Maximum gap near the Fermi level and maximum atomic spin moment across a set of point defects in crystals that contain silicon

Using the unnamed code with HSE06, the maximum gap near the Fermi level and maximum atomic spin moment were calculated for 10 point defects in crystals that contain silicon. The table below shows what came out. These calculations did not relax the structures themselves. The structures had already been relaxed with PBE.

| crystal | crystal structure | defect | max. gap near the Fermi level (eV) | max. spin moment of an atom (μB) |
|---|---|---|---|---|
| Si3Ge3N8 | Imm2 | Ga-doped, cell of 28 atoms | 2.501 | 0.1 |
| SiGeO4 | P2_1/c | Bi-doped, cell of 48 atoms | 1.565 | 0.2 |
| MgZnSi2N4 | P2_1 | Si-on-N antisite (site 2 of 4), cell of 32 atoms | 2.210 | 0.2 |
| Sc2Si2O7 | C2/m | Sn-doped, cell of 55 atoms | 2.927 | 0.2 |
| Ti3Si3N8 | P-6 | B-doped, cell of 42 atoms | 2.303 | 0.4 |
| ZrHfSi2O8 | I-4 | Zr vacancy, cell of 59 atoms | 3.823 | 0.5 |
| MgHfSi2O7 | C2 | Au-doped, cell of 44 atoms | 2.541 | 0.6 |
| Si2GeO6 | C2 | F interstitial, cell of 37 atoms | 4.210 | 0.6 |
| Si3SnO8 | Immm | Si vacancy (6-fold site), cell of 35 atoms | 3.222 | 0.6 |
| TiSi2O6 | C2 | F-doped, cell of 36 atoms | 3.100 | 0.6 |

As a rule, crystals with a larger maximum gap near the Fermi level also have a larger maximum atomic spin moment, though the rule does not hold in every case. We can see an exception when we compare the Zr vacancy in ZrHfSi2O8 with Au-doped MgHfSi2O7. The Zr vacancy in ZrHfSi2O8 has the larger maximum gap near the Fermi level (3.823 eV against 2.541 eV), and yet its maximum atomic spin moment of 0.5 μB is smaller than the 0.6 μB of Au-doped MgHfSi2O7.

Of all the crystals in the table, the F interstitial in Si2GeO6 has the largest maximum gap near the Fermi level, at 4.210 eV, and Bi-doped SiGeO4 has the smallest maximum gap near the Fermi level, at 1.565 eV. Looking only at the maximum gap near the Fermi level, we could hardly tell Ga-doped Si3Ge3N8 (2.501 eV) from Au-doped MgHfSi2O7 (2.541 eV). Their maximum atomic spin moment, however, is clearly different, with 0.1 μB for Ga-doped Si3Ge3N8 and 0.6 μB for Au-doped MgHfSi2O7. It helps to compare groups. Among the 7 crystals that contain oxygen, the maximum gap near the Fermi level averages 3.055 eV, whereas the remaining crystals average 2.338 eV.